## The distance to the site's neighbours, substitution energy and density of states near the Fermi level of arsenic-doped crystals

The following table contains the distance to the site's neighbours, substitution energy and density of states near the Fermi level of 9 arsenic-doped crystals. None of the values are measured. They were obtained from calculations with r2SCAN in the unnamed code.

```
crystal     crystal structure                      defect  mean distance to neighbours (Å)  substitution energy (eV)  DOS within 0.4 eV of the Fermi level (states/eV per atom)
Pd                        fcc  As-doped, cell of 27 atoms                            2.748                    -1.191                                                      1.497
Ta2W2Si7Ge                 Cm  As-doped, cell of 48 atoms                            2.683                    -0.242                                                      0.219
W4Si5Ge3                 Amm2  As-doped, cell of 24 atoms                            2.694                     0.441                                                      0.161
Ni4Si3Ge                   R3  As-doped, cell of 32 atoms                            2.487                     0.621                                                      0.359
PtSe                 P4_2/mmc  As-doped, cell of 32 atoms                            2.408                     0.770                                                      0.393
ScInTe2                   R3m  As-doped, cell of 28 atoms                            2.747                     0.775                                                      0.130
TiTaSi4                  Amm2  As-doped, cell of 30 atoms                            2.665                     1.047                                                      0.419
In4Te3                   R-3m  As-doped, cell of 28 atoms                            3.129                     1.111                                                      0.375
Al5Mo                    R-3c  As-doped, cell of 48 atoms                            2.798                     1.248                                                      0.275
```

Sorting the crystals by density of states near the Fermi level reveals no consistent pattern in their distance to the site's neighbours. Among the crystals in the table, As-doped Pd has the highest density of states near the Fermi level, at 1.497 states/eV per atom, and As-doped ScInTe2 the lowest, at 0.130 states/eV per atom. These are neutral defects, and their energies assume that atoms are exchanged with the pure elements.